## Point defects in crystals that contain tungsten: distance to the site's neighbours, maximum atomic spin moment and change in volume per atom

For 12 point defects in crystals that contain tungsten I calculated the distance to the site's neighbours, maximum atomic spin moment and change in volume per atom with PBE, running the calculations in GPAW. The table lists the results.

| crystal | crystal structure | defect | mean distance to neighbours (Å) | max. spin moment of an atom (μB) | change in volume (%) |
|---|---|---|---|---|---|
| SrWO4 | I4_1/amd | 25% V | 1.725 | 0.16 | -1.0 |
| WMoO6 | P4mm | N-doped, cell of 32 atoms | 1.793 | 0.21 | 0.0 |
| WMoN2 | P3m1 | 16.7% V | 1.894 | 0.44 | -0.6 |
| VWC2 | Pmm2 | 12.5% B | 2.206 | 0.13 | 1.3 |
| NbWCN | P3m1 | 16.7% Ti | 2.236 | 0.31 | -0.6 |
| MgZnW2O8 | P2 | Cl-doped, cell of 24 atoms | 2.378 | 0.61 | 5.9 |
| Co6WMo | P-6m2 | 16.7% Ni | 2.541 | 0.30 | 0.3 |
| WSiGe | Amm2 | 25% Mn | 2.653 | 0.99 | -2.1 |
| Mn2WSn | Heusler | 25% Ti | 2.669 | 0.27 | 0.2 |
| Al5CuW2 | Cmmm | 12.5% Cr, +1.6% biaxial strain in the (110) plane | 2.806 | 0.96 | -0.2 |
| TiCu4W | F-43m | 25% Ta | 2.901 | 0.64 | 1.0 |
| Ti3Al2W3C4 | P-3m1 | 16.7% Fe | 2.915 | 2.70 | -0.3 |

Of all the crystals here, Ti3Al2W3C4 with 16.7% Fe has the largest maximum atomic spin moment (2.70 μB) and VWC2 with 12.5% B the smallest maximum atomic spin moment (0.13 μB). I see a tendency for crystals with a larger maximum atomic spin moment to have a larger distance to the site's neighbours too, with some exceptions. WMoN2 with 16.7% V has a larger maximum atomic spin moment than Mn2WSn with 25% Ti (0.44 μB against 0.27 μB), yet its distance to the site's neighbours is smaller (1.894 Å against 2.669 Å).